The following table contains calculated values of elastic constant C33, mean nearest-neighbour distance, shear modulus and elastic constant C44 for 10 crystals that contain magnesium. The calculations were carried out in SevenNet with SevenNet-0+D3(BJ). These results do not indicate whether each crystal can be made. Some of the crystals have so far been described only on paper.

```
crystal       structure  C33 (GPa)  mean nearest-neighbour distance (Å)  shear modulus (GPa)  C44 (GPa)
MgCdGe2O6            R3      230.3                                 1.94                 67.3      50.43
BaSr2MgGe2O8      P-3m1      245.3                                 1.94                 53.1      46.27
MgB2F8            P-3m1       17.0                                 1.46                 19.9      23.93
MgZn2CdO4          P3m1      191.1                                 2.00                 29.3      22.63
Mg2Zn5Te6S          R3m       76.1                                 2.60                 13.8      11.26
MgTe           wurtzite       57.8                                 2.78                  8.7       8.00
MgCl2         CdI2 type       21.6                                 2.50                 11.7       4.54
MgI2          CdI2 type       18.1                                 2.92                  7.6       3.92
MgBr2         CdI2 type       16.9                                 2.68                  9.3       3.67
MgGeBr6              R3       16.4                                 2.52                  5.8       2.46
```

A higher elastic constant C44 mostly goes with a higher shear modulus in this table, but not in every case. Not all crystals follow the trend, as MgB2F8 and MgZn2CdO4 show. The elastic constant C44 is higher for MgB2F8 (23.93 GPa versus 22.63 GPa), but the shear modulus of MgB2F8, 19.9 GPa, is lower than that of MgZn2CdO4, 29.3 GPa.